For this exercise we computed the Fermi velocities of 9 crystals of two elements with LDA, using Elk 10.4.9, and collected the results in the following table. All calculations start from structures that were relaxed with PBE+D3(BJ) in a previous step. Unlike the other columns, the mean atomic mass was not calculated but simply follows from the formula of each crystal.

| crystal | mean atomic mass (u) | mean Fermi velocity (×10⁵ m/s) |
|---|---|---|
| GeSe2 (CdI2 type) | 76.86 | 3.5 |
| PdAs2 (I4/mmm) | 85.42 | 7.9 |
| WGe2 (I4/mmm) | 109.70 | 4.7 |
| ZrCl (wurtzite) | 63.34 | 2.6 |
| IrSe2 (CdI2 type) | 116.72 | 4.4 |
| CuCl2 (CdI2 type) | 44.82 | 1.4 |
| BiTe (rock salt) | 168.29 | 12.1 |
| PdPb2 (I4/mmm) | 173.61 | 7.9 |
| NbAs2 (I4/mmm) | 80.92 | 8.1 |

- Of all the crystals here, BiTe has the highest Fermi velocity (12.1 ×10⁵ m/s), while CuCl2 has the lowest (1.4 ×10⁵ m/s).
- If you plot the mean atomic mass against the Fermi velocity, most points follow a rising trend, so a higher Fermi velocity usually means a higher mean atomic mass.
- Not every pair follows the trend. Compare NbAs2 and IrSe2: the Fermi velocity is 8.1 ×10⁵ m/s for NbAs2 and 4.4 ×10⁵ m/s for IrSe2, while the mean atomic mass is 80.92 u and 116.72 u, so here the mean atomic mass is lower for the crystal whose Fermi velocity is higher.